The following table gives the calculated distance to the site's neighbours and maximum gap near the Fermi level of 16 aluminium-doped crystals. The calculations were carried out with r2SCAN in the unnamed code.

| crystal | crystal structure | defect | mean distance to neighbours (Å) | max. gap near the Fermi level (eV) |
|---|---|---|---|---|
| CO2 | P3_121 | Al-doped, cell of 54 atoms | 1.692 | 6.901 |
| Si3GeO8 | P2/m | Al-doped, cell of 48 atoms | 1.866 | 4.892 |
| BN | zinc blende | Al-doped, cell of 54 atoms | 1.745 | 4.835 |
| Mg2ZnO3 | P2/m | Al-doped, cell of 48 atoms | 1.964 | 3.326 |
| ZnS | R3m | Al-doped, cell of 40 atoms | 2.286 | 2.655 |
| LiGe2N3 | Cmc2_1 | Al-doped, cell of 36 atoms | 1.863 | 2.533 |
| MgZn2CdS4 | P3m1 | Al-doped, cell of 32 atoms | 2.283 | 2.528 |
| MgZnO2 | Pmn2_1 | Al-doped, cell of 32 atoms | 1.794 | 2.384 |
| Si7SnC8 | F-43m | Al-doped, cell of 32 atoms | 2.013 | 1.827 |
| CdP2 | Pna2_1 | Al-doped, cell of 24 atoms | 2.422 | 1.384 |
| Mg2AsI | P3m1 | Al-doped, −0.75% biaxial strain in the (0001) plane, cell of 36 atoms | 2.420 | 1.364 |
| Pt2Bi2O7 | Fd-3m | Al-doped, cell of 44 atoms | 1.957 | 1.038 |
| Cd2Sn2AsP3 | C2 | Al-doped, cell of 32 atoms | 2.419 | 0.552 |
| SiGe9 | I-4m2 | Al-doped, cell of 50 atoms | 2.464 | 0.540 |
| Zn3Hg3Te2Se3S | P31m | Al-doped, cell of 36 atoms | 2.513 | 0.342 |
| PtS | P4_2/mmc | Al-doped, cell of 32 atoms | 2.413 | 0.284 |

Crystals with a larger maximum gap near the Fermi level tend to have a smaller distance to the site's neighbours. Comparison of Al-doped Mg2ZnO3 with Al-doped MgZnO2 shows a departure from this pattern. The maximum gap near the Fermi level of Al-doped Mg2ZnO3 is larger (3.326 eV compared with 2.384 eV), whereas its distance to the site's neighbours is larger (1.964 Å compared with 1.794 Å).

The 5 crystals that contain oxygen have a mean distance to the site's neighbours of 1.855 Å, while the mean for the remaining crystals is 2.258 Å. A nearly equal maximum gap near the Fermi level is found for Al-doped LiGe2N3 (2.533 eV) and Al-doped MgZn2CdS4 (2.528 eV), whereas the distance to the site's neighbours is 1.863 Å for the former and 2.283 Å for the latter. The values of the distance to the site's neighbours extend from 1.692 Å, obtained for Al-doped CO2, up to 2.513 Å, obtained for Al-doped Zn3Hg3Te2Se3S.